Table lists 8 films that contain aluminium with ionisation energy and band gap, calculated with PBE in VASP. Geometry from a prior relaxation with LDA.

<table>
<tr><th>crystal</th><th>crystal structure</th><th>film</th><th>ionisation energy (eV)</th><th>band gap (eV)</th></tr>
<tr><td>YScAlN3(11-20)</td><td>P3m1</td><td>9.5 Å</td><td>3.1</td><td>0.9</td></tr>
<tr><td>AlN(110)</td><td>zinc blende</td><td>18.5 Å</td><td>5.6</td><td>2.9</td></tr>
<tr><td>AlBAs2(11-20)</td><td>R3m</td><td>12.8 Å</td><td>4.7</td><td>0.2</td></tr>
<tr><td>Al2CO(11-20)</td><td>P-6m2</td><td>5.1 Å</td><td>4.8</td><td>1.9</td></tr>
<tr><td>NaAlSeS(11-20)</td><td>R3m</td><td>12.6 Å</td><td>4.9</td><td>2.0</td></tr>
<tr><td>AlIn2Sb3(11-20)</td><td>P3m1</td><td>9.0 Å</td><td>4.6</td><td>0.7</td></tr>
<tr><td>AlGaSbAs(11-20)</td><td>P3m1</td><td>8.3 Å</td><td>5.0</td><td>1.0</td></tr>
<tr><td>Al2InSb3(11-20)</td><td>P3m1</td><td>8.8 Å</td><td>4.7</td><td>0.7</td></tr>
</table>

In most rows a higher ionisation energy goes with a larger band gap. Counterexample: ionisation energy of AlBAs2(11-20) is higher than that of YScAlN3(11-20) (4.7 eV, 3.1 eV), yet the band gap of AlBAs2(11-20) is smaller (0.2 eV, 0.9 eV). The highest ionisation energy belongs to AlN(110) (5.6 eV) and the lowest to YScAlN3(11-20) (3.1 eV).